I used MACE with MACE-MPA-0 to calculate the mean nearest-neighbour distance and formation energy for 17 crystals of space group Pm. The table gives the values I obtained.

```
crystal       mean nearest-neighbour distance (Å)  formation energy (eV/atom)
Al2InBSb2AsP                                2.369                     -0.0062
Bi2SbAs5Te6                                 2.836                     -0.0453
Al4In4SbAs7                                 2.537                     -0.3097
Mn2ZnCdTe4                                  2.752                     -0.3133
ScGa3In4N8                                  2.033                     -0.3386
Fe6Ni2AsP3                                  2.230                     -0.3707
Ti2CoPdSi4                                  2.363                     -0.4554
PdPt3SiGe3                                  2.486                     -0.5257
Zn8Te3Se2S3                                 2.461                     -0.6240
CoPtRu2Si4                                  2.375                     -0.6261
ZrNb3C2N2                                   2.231                     -0.6357
PdPtIr2Si4                                  2.421                     -0.6773
MgZnCd2S3O                                  2.254                     -1.0004
ZrTiSnPb3O9                                 2.071                     -2.1955
Sc2AlGaCd2O8                                2.009                     -2.5313
HfSi2SnO8                                   1.872                     -2.6230
HfTi2NbO8                                   1.982                     -3.1578
```

At the top of the range for formation energy is Al2InBSb2AsP with -0.0062 eV/atom, and at the bottom is HfTi2NbO8 with -3.1578 eV/atom. There is a rough trend in the table. The crystals with a larger mean nearest-neighbour distance usually also have a higher formation energy. An example that breaks the pattern is PdPtIr2Si4 compared with ScGa3In4N8. Its mean nearest-neighbour distance (2.421 Å) is larger than that of ScGa3In4N8 (2.033 Å), and still its formation energy (-0.6773 eV/atom) is lower than the -0.3386 eV/atom of ScGa3In4N8. For the 5 crystals that contain oxygen, I got a mean formation energy of -2.3016 eV/atom, compared with -0.4107 eV/atom for all other crystals in the table. I found that ScGa3In4N8 and Sc2AlGaCd2O8 are very close in mean nearest-neighbour distance, with 2.033 Å and 2.009 Å, while the formation energy is -0.3386 eV/atom for the first and -2.5313 eV/atom for the second.